## Table of longitudinal speed of sound, elastic constant C33, volume per atom and elastic constant C13 for crystals that contain phosphorus

The longitudinal speed of sound, elastic constant C33, volume per atom and elastic constant C13 given here for 7 crystals that contain phosphorus are results of PBEsol calculations carried out with GPAW.

| crystal | longitudinal speed of sound (km/s) | C33 (GPa) | volume per atom (Å³) | C13 (GPa) |
|---|---|---|---|---|
| CsCdP (P4/nmm) | 2.891 | 24.08 | 28.6 | 13 |
| CaCd2P2 (P-3m1) | 4.785 | 99.01 | 21.6 | 35 |
| KMgP (P4/nmm) | 5.369 | 47.70 | 24.4 | 19 |
| AlInP2 (P-4m2) | 5.867 | 107.83 | 22.7 | 60 |
| Al4As3P (I-42m) | 6.203 | 112.49 | 22.3 | 57 |
| Be2GeSnP4 (I-4) | 6.521 | 140.65 | 18.5 | 55 |
| CaMg2P2 (P-3m1) | 7.070 | 99.34 | 21.2 | 31 |

Among the crystals listed, the volume per atom is largest for CsCdP at 28.6 Å³ and smallest for Be2GeSnP4 at 18.5 Å³. Crystals with a higher longitudinal speed of sound tend to have a smaller volume per atom. AlInP2 does not follow this tendency. Compared with CaCd2P2, it has the higher longitudinal speed of sound (5.867 km/s against 4.785 km/s), but the larger volume per atom (22.7 Å³ against 21.6 Å³).